# The mean nearest-neighbour distance and surface energy of films with (100) faces that contain nickel

Calculations with PET-OMat-S in UPET gave the mean nearest-neighbour distance and surface energy of 6 films with (100) faces that contain nickel, which are collected in the table below.

```
crystal,crystal structure,film,mean nearest-neighbour distance (Å),surface energy (J/m²)
CoNiSi2(100),Pmn2_1,7.9 Å,2.245,1.9
Fe4Ni(100),C2/m,5.7 Å,2.384,2.8
NiCu2(100),Immm,6.2 Å,2.448,2.0
TaNi3(100),Pmmn,4.3 Å,2.467,2.3
BaCoNiAs2(100),I-4m2,4.0 Å,2.470,0.7
NbNi3(100),I4/mmm,7.3 Å,2.507,2.5
```

Of the crystals in the table, Fe4Ni(100) had the highest surface energy, at 2.8 J/m², and BaCoNiAs2(100) the lowest, at 0.7 J/m². The values did not reveal any clear connection between the surface energy and the mean nearest-neighbour distance.